# Debye temperature, Poisson's ratio and volume per atom for a set of crystals that contain oxygen

Set out below are the Debye temperature, Poisson's ratio and volume per atom of 7 crystals that contain oxygen. Every value was calculated with the chgnet package, using CHGNet 0.3.0.

| crystal | elastic Debye temperature (K) | Poisson's ratio | volume per atom (Å³) |
|---|---|---|---|
| HfGeO4 (I-4m2) | 305.04 | 0.4217 | 12.6 |
| TaNbV2O8 (P-1) | 437.51 | 0.3650 | 11.6 |
| BaTaO3 (cubic perovskite) | 318.52 | 0.3550 | 14.1 |
| SnSO (P2_13) | 330.19 | 0.3488 | 16.2 |
| CaCoCO2 (P4/mmm) | 506.97 | 0.3468 | 10.6 |
| Ba4FeNiO8 (Pc) | 220.56 | 0.3442 | 17.7 |
| NaHf2FeO6 (Amm2) | 389.76 | 0.3332 | 14.0 |

Taken as a whole, the table shows the volume per atom decreasing as the Debye temperature increases, albeit not in every case. Compare SnSO with HfGeO4: the Debye temperature is higher for SnSO (330.19 K, against 305.04 K), whereas the volume per atom is larger (16.2 Å³, against 12.6 Å³). Of the crystals in the table, Ba4FeNiO8 has the largest volume per atom, at 17.7 Å³, and CaCoCO2 the smallest, at 10.6 Å³.